## Calculated distance to the site's neighbours, change in volume per atom and density of states near the Fermi level of point defects in crystals that contain aluminium

The table lists the distance to the site's neighbours, change in volume per atom and density of states near the Fermi level of 12 point defects in crystals that contain aluminium. All values come from calculations with PBEsol in GPAW.

```
crystal	crystal structure	defect	mean distance to neighbours (Å)	change in volume (%)	DOS within 0.4 eV of the Fermi level (states/eV per atom)
Ti2TaAlC2	P6_3/mmc	25% Mg	2.2057	2.895	0.430
AlCu	NiAs type	25% Au	2.8051	7.051	0.268
HfAl3	I4/mmm	25% Ta	2.8491	-1.880	0.325
AlRu	CsCl type	In-doped, cell of 32 atoms	2.6433	1.485	0.749
Al3InC3	P-6m2	Sn-doped, cell of 28 atoms	2.0784	-0.152	0.273
CrAlMo	I4mm	11.1% Si	2.7884	-0.910	0.760
Al2Cu	CdI2 type	25% Zn	2.7230	-2.592	0.311
NbAl5	R-3c	Zn-doped, cell of 36 atoms	2.8206	-0.061	0.331
Li2AlAuAs2	R3m	12.5% Cd	2.9886	3.229	0.168
Al4Cu	I4/mmm	Ga-doped, cell of 25 atoms	2.8563	0.334	0.318
NbAl3	I4/mmm	Ga-doped, cell of 36 atoms	2.8191	-0.093	0.158
Al6Ag	R-3	Mg-doped, cell of 28 atoms	2.8778	0.824	0.379
```

The density of states near the Fermi level and the distance to the site's neighbours show no clear relation in this table. Compare AlCu with 25% Au and Sn-doped Al3InC3. Their densities of states near the Fermi level almost agree, 0.268 states/eV per atom against 0.273 states/eV per atom, but their distances to the site's neighbours differ clearly, 2.8051 Å against 2.0784 Å. The table places Li2AlAuAs2 with 12.5% Cd at the top in distance to the site's neighbours with 2.9886 Å and Sn-doped Al3InC3 at the bottom with 2.0784 Å.